### Germanium vacancies, calculated outward shift of the neighbours and defect formation energy

For 11 germanium vacancies, the table lists outward shift of the neighbours and defect formation energy as calculated at the rev-vdW-DF2 level in VASP 6.6.1.

| crystal | crystal structure | defect | mean outward shift of neighbours (Å) | defect formation energy (eV) |
|---|---|---|---|---|
| GaGe2SbTe5 | P3m1 | Ge vacancy (site 2 of 2), cell of 35 atoms | -0.059 | 0.44 |
| Ge2Sb2Te5 | P-3m1 | Ge vacancy, cell of 35 atoms | -0.027 | 0.46 |
| ScGe2SbTe5 | P3m1 | Ge vacancy (site 1 of 2), cell of 35 atoms | -0.047 | 0.50 |
| Ge2SnTe2Se | P3m1 | Ge vacancy (next to 3 Se and 3 Te), cell of 23 atoms | -0.008 | 0.72 |
| GeSb2S4 | – | Ge vacancy, sheet, cell of 27 atoms | -0.102 | 0.96 |
| GeBiSbS4 | R3m | Ge vacancy, cell of 27 atoms | -0.081 | 1.06 |
| GeSb2Te3S | R3m | Ge vacancy, cell of 27 atoms | -0.149 | 1.26 |
| GeSnO2 | P4/nmm | Ge vacancy, cell of 31 atoms | 0.238 | 1.33 |
| GeSb2Te2Se2 | R3m | Ge vacancy, cell of 27 atoms | -0.050 | 1.39 |
| GeSb2Se4 | – | Ge vacancy, sheet, cell of 27 atoms | -0.177 | 1.56 |
| Ge3I4Br2 | P-3m1 | Ge vacancy (next to 6 Br), cell of 35 atoms | 0.064 | 2.29 |

For these crystals, outward shift of the neighbours and defect formation energy appear unrelated. The defects are neutral, and their energies are for atoms exchanged with the pure elements.